# Reading a table of bulk modulus, transverse speed of sound and density for crystals that contain tellurium

Each row of the table is one of 10 crystals that contain tellurium, and the columns give the bulk modulus, transverse speed of sound and density. These values were obtained by calculation with PET-OMat-S+D3(BJ) in UPET 0.3.1.

```
crystal,structure,bulk modulus (GPa),transverse speed of sound (km/s),density (g/cm³)
MnHgTe2,Cm,40.2,1.276,6.535
Cd3HgTe3Se,Cm,40.5,1.400,6.236
Cd6Te2SeS3,P31m,48.9,1.493,5.315
BiSbTe3,P2/m,36.0,1.513,7.186
Cd4TeSeS2,I-4,51.6,1.619,5.298
ZnCdTe2,P3m1,43.0,1.624,5.727
In2Cu2TeSeS2,P1,60.4,1.931,5.483
Mg3Zn5Te2Se6,P1,51.7,2.042,4.629
Mg3Zn3TeSe5,P31m,52.7,2.061,4.344
ZnBeTeSe,P3m1,62.1,2.460,5.257
```

For bulk modulus, the table runs from 36.0 GPa for BiSbTe3 up to 62.1 GPa for ZnBeTeSe. In this table, bulk modulus and transverse speed of sound tend to move in the same direction, with a higher bulk modulus in most cases pairing with a higher transverse speed of sound. The trend breaks for Cd3HgTe3Se and BiSbTe3: Cd3HgTe3Se has a higher bulk modulus (40.5 GPa, against 36.0 GPa for BiSbTe3), but the transverse speed of sound of Cd3HgTe3Se is lower, at 1.400 km/s against 1.513 km/s. Splitting the table helps here. Crystals that contain selenium, 7 in all, average 52.6 GPa in bulk modulus, and the rest average 39.7 GPa.